**Properties of crystals of space group P3m1: formation energy, density of states near the Fermi level and mean nearest-neighbour distance**

Listed here are 17 crystals of space group P3m1 with their formation energy, density of states near the Fermi level and mean nearest-neighbour distance. The values were calculated with PBEsol, using VASP.

| crystal | formation energy (eV/atom) | DOS within 0.2 eV of the Fermi level (states/eV per atom) | mean nearest-neighbour distance (Å) |
|---|---|---|---|
| SiSn4C3 | 1.04 | 0.326 | 2.2202 |
| TaSi2Ge3 | 0.45 | 0.637 | 2.4208 |
| In4Co3Au | 0.27 | 0.891 | 2.5878 |
| In2BP3 | 0.11 | 0.029 | 2.2584 |
| CoNiCu | 0.06 | 1.056 | 2.4340 |
| Al2CuAg | -0.02 | 0.272 | 2.6247 |
| Ag2PdSn | -0.05 | 0.319 | 2.7582 |
| AlB2AsP2 | -0.09 | 0.226 | 2.0322 |
| AlIn3AsN3 | -0.15 | 0.167 | 2.1243 |
| Cd2AsBr | -0.31 | 0.151 | 2.6285 |
| ZnCrSe2 | -0.31 | 0.391 | 2.4483 |
| InAuPdSn | -0.37 | 0.492 | 2.7330 |
| SrZn2CO | -0.48 | 0.125 | 2.1929 |
| TaMoCN | -0.56 | 0.260 | 2.1856 |
| TaNb3CN3 | -0.67 | 0.347 | 1.9929 |
| Hf3Ti3C4 | -0.75 | 0.381 | 2.1542 |
| Ta2VWP4 | -0.86 | 0.319 | 2.4451 |

Within this set, knowing the mean nearest-neighbour distance of a crystal says little about its formation energy. With a mean nearest-neighbour distance of 2.4340 Å, CoNiCu nearly matches Ta2VWP4 (2.4451 Å). Its formation energy of 0.06 eV/atom, however, is clearly different from the -0.86 eV/atom of Ta2VWP4.